### Basal-plane Drude plasma energy and mean nearest-neighbour distance across a set of crystals of two elements

The workflow computed basal-plane Drude plasma energy and mean nearest-neighbour distance for 9 crystals of two elements. It used LDA as the method and VASP as the program. The results are collected in the following table. Unlike the other values, the mean atomic mass requires no calculation. The formula determines it.

| crystal | basal-plane Drude plasma energy (eV) | mean nearest-neighbour distance (Å) | mean atomic mass (u) |
|---|---|---|---|
| NbW2 (I4/mmm) | 7.5 | 2.7297 | 153.5 |
| NbRe2 (CdI2 type) | 8.5 | 2.7025 | 155.1 |
| LaCu2 (P6/mmm) | 5.8 | 2.6487 | 88.7 |
| NbMo (P4/mmm) | 8.4 | 2.6312 | 94.4 |
| WSi2 (I4/mmm) | 2.6 | 2.5849 | 80.0 |
| MoSi2 (I4/mmm) | 2.2 | 2.5750 | 50.7 |
| NiRu2 (P-3m1) | 8.2 | 2.5686 | 86.9 |
| CuSn (NiAs type) | 8.7 | 2.5626 | 91.1 |
| HfH2 (I4/mmm) | 4.1 | 2.0158 | 60.2 |

- The basal-plane Drude plasma energy is highest for CuSn (8.7 eV) and lowest for MoSi2 (2.2 eV).
- As a rule, the mean atomic mass is higher in crystals whose basal-plane Drude plasma energy is higher.
- The tendency does not hold for every pair. For CuSn, the basal-plane Drude plasma energy is higher than for NbW2 (8.7 eV and 7.5 eV), but the mean atomic mass is lower (91.1 u and 153.5 u).
- Averaged over the 3 crystals that contain niobium, the basal-plane Drude plasma energy is 8.1 eV. Averaged over the others, it is 5.3 eV.
- NbRe2 and NbMo have nearly the same basal-plane Drude plasma energy, 8.5 eV and 8.4 eV. Their mean atomic mass differs clearly, with 155.1 u for NbRe2 and 94.4 u for NbMo.